Calculated values of substitution energy, change in volume per atom and distance to the site's neighbours are given below for 6 point defects in crystals that contain sulfur. All calculations were performed with rev-vdW-DF2 in VASP 6.6.1.

| crystal | crystal structure | defect | substitution energy (eV) | change in volume (%) | mean distance to neighbours (Å) |
|---|---|---|---|---|---|
| GeS | Pnma | Te-doped, cell of 32 atoms | 1.0 | 2.8 | 2.75 |
| W3MoSe4S4 | Pmm2 | Sb-doped, cell of 24 atoms | 2.2 | 1.6 | 2.79 |
| Hf2TeSeS2 | Pm | In-doped, cell of 24 atoms | 3.3 | 1.7 | 2.81 |
| TaWSeS3 | P3m1 | Sb-doped, cell of 24 atoms | 2.1 | 1.0 | 2.81 |
| Ga3InS4 | P3m1 | Br-doped, cell of 32 atoms | 0.8 | 1.2 | 2.83 |
| Hf2Se3S | Pm | Sb-doped, cell of 24 atoms | 2.6 | −0.1 | 2.90 |

The substitution energy is highest for In-doped Hf2TeSeS2 and lowest for Br-doped Ga3InS4, with values of 3.3 eV and 0.8 eV respectively. Across the table, the substitution energy shows no clear dependence on the distance to the site's neighbours. The defect energies refer to the pure elements as the source and sink of exchanged atoms. The defects are neutral.